Below are mean nearest-neighbour distance and surface energy of 20 films with (11-20) faces, all computed with PET-OMat-S in UPET 0.3.1.

```
crystal	crystal structure	film	mean nearest-neighbour distance (Å)	surface energy (J/m²)
Cd3TeSe2(11-20)	P3m1	4.4 Å	2.64	0.178
MgZn2HgS4(11-20)	P3m1	3.9 Å	2.33	0.262
Al2In3Sb4As(11-20)	R3m	8.9 Å	2.70	0.352
Ga2In3Sb4As(11-20)	R3m	6.8 Å	2.70	0.391
YCuTe2(11-20)	P3m1	8.6 Å	2.68	0.415
Al2GaIn2As5(11-20)	R3m	4.1 Å	2.47	0.435
MnTe(11-20)	NiAs type	6.3 Å	2.72	0.481
Al3SbAs2(11-20)	P3m1	10.3 Å	2.50	0.583
YInP2(11-20)	R-3m	4.0 Å	2.58	0.601
InCuAgPd(11-20)	P3m1	6.1 Å	2.61	0.690
In2CS(11-20)	R3m	5.8 Å	2.26	0.766
NiAuSn2(11-20)	P-3m1	10.4 Å	2.61	0.797
Al2AsP(11-20)	R3m	5.9 Å	2.38	0.817
CdMoSnO6(11-20)	P312	10.7 Å	1.94	0.842
Sc2Al(11-20)	P6_3/mmc	4.9 Å	2.88	1.115
AuPd(11-20)	WC type	8.4 Å	2.75	1.215
Ti2Al3Co3(11-20)	R3m	5.5 Å	2.46	1.354
FePtSi4(11-20)	R-3m	7.6 Å	2.31	1.373
TiAl(11-20)	WC type	5.8 Å	2.69	1.439
TaWMoP3(11-20)	P3m1	8.1 Å	2.44	2.284
```

- The mean nearest-neighbour distance is largest for Sc2Al(11-20), at 2.88 Å, and smallest for CdMoSnO6(11-20), at 1.94 Å.
- The surface energy does not follow the mean nearest-neighbour distance in any clear way.
- Mean nearest-neighbour distance barely separates MnTe(11-20) from TiAl(11-20) (2.72 Å, 2.69 Å). Surface energy does: 0.481 J/m² against 1.439 J/m².